The table below lists the density and mean nearest-neighbour distance of 11 crystals of space group P3m1, as calculated with PBEsol in VASP. The mean atomic mass follows from the formula of each crystal and is not among the calculated results.

| crystal | density (g/cm³) | mean nearest-neighbour distance (Å) | mean atomic mass (u) |
|---|---|---|---|
| InAu | 11.6 | 2.757 | 155.9 |
| Zn3Hg3Te5S | 6.8 | 2.635 | 122.3 |
| AlGa2In3Sb6 | 5.4 | 2.713 | 103.5 |
| Cd8Te4SeS3 | 5.5 | 2.613 | 99.1 |
| Ni3PtRu3Ge4 | 10.6 | 2.415 | 87.7 |
| Al4GaInSb6 | 4.7 | 2.674 | 85.3 |
| HfTiTa2Nb2C6 | 10.6 | 2.214 | 70.5 |
| Ti2WMoC2 | 9.0 | 2.102 | 66.6 |
| MgCu2O3 | 4.8 | 1.934 | 33.2 |
| Ti3V3Al2C4 | 4.8 | 2.156 | 33.2 |
| Sc2AlBN4 | 3.4 | 1.835 | 23.0 |

- The mean nearest-neighbour distance ranges from 1.835 Å for Sc2AlBN4 to 2.757 Å for InAu.
- As a rule, though not always, the crystals whose mean nearest-neighbour distance is larger are also those whose mean atomic mass is higher.
- An exception is Al4GaInSb6: its mean nearest-neighbour distance is larger than that of Cd8Te4SeS3 (2.674 Å against 2.613 Å), yet its mean atomic mass is lower (85.3 u against 99.1 u).